For 9 crystals that contain bromine, the band gaps were computed with GPAW 26.7.0 using PBE. The values are collected in the table below. Before these calculations, all structures were relaxed with PBEsol. As for the mean atomic mass, it follows from the formula alone and is not a product of the calculations.

```
crystal                band gap (eV)  mean atomic mass (u)
K2Cu2Br3Cl3 (Cm)                 0.0                  55.1
Rb2Cu2Br3Cl3 (Cm)                0.0                  64.4
CsCuBr3 (C222_1)                 0.3                  87.2
Na2Ge2Br3Cl3 (P-4m2)             0.3                  53.7
Cu2IBr (P3m1)                    0.7                  83.5
Cs2AgBiI4Br2 (I4/mmm)            0.8                 125.0
InTlBrCl (P4mm)                  1.2                 108.6
Cs2PdBr4 (P4/mmm)                1.4                  98.8
NaBr (rock salt)                 4.2                  51.4
```

No clear relation between mean atomic mass and band gap emerges from this table. Splitting the table, one finds a mean band gap of 0.2 eV among the 4 crystals that contain copper and of 1.6 eV among the others.